Crystals that contain chlorine compared by band gaps

Calculations with LDA in Elk 10.4.9 give the band gaps shown here. The set holds 11 crystals that contain chlorine. The structures were relaxed beforehand with PBEsol, a different method. Unlike the other values, the mean atomic mass is not computed. It is read off the formula.

```json
[
  {"crystal": "Ca2PCl", "structure": "R-3m", "band gap (eV)": 1.3, "mean atomic mass (u)": 37},
  {"crystal": "CsInBrCl", "structure": "P4mm", "band gap (eV)": 2.5, "mean atomic mass (u)": 91},
  {"crystal": "K2HCl", "structure": "P4/mmm", "band gap (eV)": 3.3, "mean atomic mass (u)": 29},
  {"crystal": "NaCl", "structure": "rock salt", "band gap (eV)": 4.8, "mean atomic mass (u)": 29},
  {"crystal": "ZnCl2", "structure": "Pnnm", "band gap (eV)": 3.0, "mean atomic mass (u)": 45},
  {"crystal": "SrCl2", "structure": "Pnnm", "band gap (eV)": 5.0, "mean atomic mass (u)": 53},
  {"crystal": "RbBr2Cl", "structure": "P4/mmm", "band gap (eV)": 1.5, "mean atomic mass (u)": 70},
  {"crystal": "CsKCl2", "structure": "Cmcm", "band gap (eV)": 4.3, "mean atomic mass (u)": 61},
  {"crystal": "RbCl", "structure": "rock salt", "band gap (eV)": 4.6, "mean atomic mass (u)": 60},
  {"crystal": "CsCl", "structure": "CsCl type", "band gap (eV)": 5.0, "mean atomic mass (u)": 84},
  {"crystal": "Ag2BrCl", "structure": "P3m1", "band gap (eV)": 0.8, "mean atomic mass (u)": 83}
]
```

Compare mean atomic mass with band gap. No clear pattern emerges in this table. A mean band gap of 1.6 eV holds for the 3 crystals that contain bromine. The remaining crystals average 3.9 eV. CsCl and Ag2BrCl have nearly the same mean atomic mass, 84 u and 83 u. Their band gap differs clearly: 5.0 eV against 0.8 eV.